Results for crystals of space group Fm-3m that contain calcium: density and lattice parameter a

I have now computed density and lattice parameter a for 7 crystals of space group Fm-3m that contain calcium with LDA, running VASP, and the results are collected in the following table. The column of mean atomic mass is derived from the formula of each crystal rather than calculated.

\begin{tabular}{lrrr}
\hline
crystal & mean atomic mass (u) & density (g/cm³) & a (Å) \\
\hline
CaZn3 & 59.1 & 5.879 & 6.44 \\
CaMg3 & 28.2 & 1.950 & 7.27 \\
Ca3Mg & 36.1 & 1.843 & 8.05 \\
Ba2CaMoO6 & 50.7 & 5.929 & 8.28 \\
NaCa3 & 35.8 & 1.596 & 8.42 \\
CaPbF6 & 45.2 & 3.908 & 8.50 \\
SrCa3 & 52.0 & 2.185 & 8.58 \\
\hline
\end{tabular}

- I find the largest lattice parameter a for SrCa3, at 8.58 Å, and the smallest lattice parameter a for CaZn3, at 6.44 Å.
- As far as these results go, there is no clear link between density and lattice parameter a.
- I compared CaZn3 and Ba2CaMoO6, whose density is almost the same at 5.879 g/cm³ and 5.929 g/cm³. Their lattice parameter a, however, is clearly different, 6.44 Å for the first and 8.28 Å for the second.

The densities here are likely slightly too high, since LDA usually gives volumes slightly smaller than measured.